### Table of lattice parameter a and formation energy for crystals with the Heusler structure

Here we collect the lattice parameter a and formation energy of 16 crystals with the Heusler structure. The values come from calculations with PBEsol, run in CP2K.

| crystal | a (Å) | formation energy (eV/atom) |
|---|---|---|
| Li2AlAg | 6.194 | -0.1471 |
| LuPd2Sn | 6.668 | -0.8641 |
| LiGa2Ru | 6.009 | -0.3238 |
| NaLi2Sb | 6.844 | -0.5465 |
| Ni2HgGe | 6.084 | 0.0683 |
| MnNi2Si | 5.641 | -0.4162 |
| HgPd2Sb | 6.632 | -0.1955 |
| ZrCdCu2 | 6.327 | -0.1954 |
| LiGa2Pt | 6.106 | -0.6243 |
| TiNbRu2 | 6.196 | -0.4614 |
| HfAu2Sn | 6.801 | -0.2978 |
| Sc2AgAu | 6.719 | -0.5996 |
| Al2CoRu | 5.835 | -0.5772 |
| TiTaMo2 | 6.337 | -0.1362 |
| LiY2Ru | 6.898 | -0.2154 |
| ZrAlCu2 | 6.191 | -0.3936 |

The lattice parameter a is largest for LiY2Ru, at 6.898 Å. It is smallest for MnNi2Si, at 5.641 Å. The lattice parameter a and the formation energy show no clear relation in this table. We can split the table in two. The 3 crystals that contain aluminium average 6.073 Å in lattice parameter a. The others average 6.405 Å. The lattice parameter a of Ni2HgGe (6.084 Å) is close to that of LiGa2Pt (6.106 Å). The formation energy is not. It is 0.0683 eV/atom for Ni2HgGe and -0.6243 eV/atom for LiGa2Pt.